### Substitution energy and distance to the site's neighbours of point defects in crystals that contain aluminium

We report here the substitution energy and distance to the site's neighbours of 11 point defects in crystals that contain aluminium, each calculated with PET-OMat-S in UPET.

```
crystal     crystal structure                                                                defect  substitution energy (eV)  mean distance to neighbours (Å)
AlFe3                   Fm-3m                                            Ru-doped, cell of 32 atoms                      0.66                             2.54
LiAl                 I4_1/amd  Au-doped, −0.75% biaxial strain in the (001) plane, cell of 32 atoms                     −0.32                             2.73
ScAl2             cubic Laves                                            Hf-doped, cell of 24 atoms                      0.23                             3.16
GaAlN2                   P3m1                                             C-doped, cell of 48 atoms                      3.56                             1.94
AlCu                     C2/m                                            Fe-doped, cell of 30 atoms                      1.09                             2.68
GaAlP2                  I-42d                                            Si-doped, cell of 32 atoms                      1.12                             2.30
Al2Ga2As3P                 Pm                                            Zn-doped, cell of 32 atoms                      0.35                             2.46
Ti3Al                P6_3/mmc                                            Fe-doped, cell of 24 atoms                      1.58                             2.82
Al5Ga2InN8              P-42m                                            Cd-doped, cell of 32 atoms                      5.48                             2.18
Al5Cd2                 I4/mmm                                            Li-doped, cell of 35 atoms                     −0.92                             2.96
Al2CuS2O2                Imma                                            As-doped, cell of 28 atoms                      1.78                             2.48
```

- There is a clear tendency for the distance to the site's neighbours to be smaller in crystals whose substitution energy is higher.
- One departure from this trend involves Fe-doped Ti3Al and Zn-doped Al2Ga2As3P: although the substitution energy of Fe-doped Ti3Al is higher (1.58 eV versus 0.35 eV), its distance to the site's neighbours, 2.82 Å, is larger than that of Zn-doped Al2Ga2As3P, 2.46 Å.
- Of the crystals in the table, 4 contain gallium. Their mean distance to the site's neighbours is 2.22 Å, whereas that of the others is 2.77 Å.

All defects considered are neutral. Their energies are given for atoms exchanged with the pure elements.